**Summary of density of states near the Fermi level and work function for films with (100) faces that contain gallium**

For 9 films with (100) faces that contain gallium we calculated the density of states near the Fermi level and work function with PBE, running VASP, and the results are summarised below. Before the calculations, the structures were relaxed using PBEsol.

```
crystal          crystal structure                     film  DOS within 0.2 eV of the Fermi level (states/eV per atom)  work function (eV)
Zr5Ga9Cd6(100)                   –  10 Å, Cd at the surface                                                        0.6                4.09
GaNi2As(100)                Pmn2_1                    5.1 Å                                                        0.7                4.67
CaGa(100)                     Cmcm                    7.9 Å                                                        0.6                3.02
Ga2Pd4BiSb(100)                  –   7 Å, Bi at the surface                                                        0.4                4.29
MnGa2Ni4Re(100)                  –   8 Å, Re at the surface                                                        1.0                4.87
MnGaNi2(100)                     –   8 Å, Mn at the surface                                                        0.7                4.45
GaSn2Pb2(100)                 P2/c                   12.2 Å                                                        0.4                3.74
Zr3Ga2(100)                 P4/mbm                   10.9 Å                                                        1.3                3.68
VGa2ReSi2(100)                   –   8 Å, Ga at the surface                                                        0.8                3.57
```

For GaSn2Pb2(100) and Zr3Ga2(100) the work function is almost equal (3.74 eV, 3.68 eV), whereas the density of states near the Fermi level is 0.4 states/eV per atom for one and 1.3 states/eV per atom for the other. Across these crystals, the density of states near the Fermi level shows no clear trend with the work function.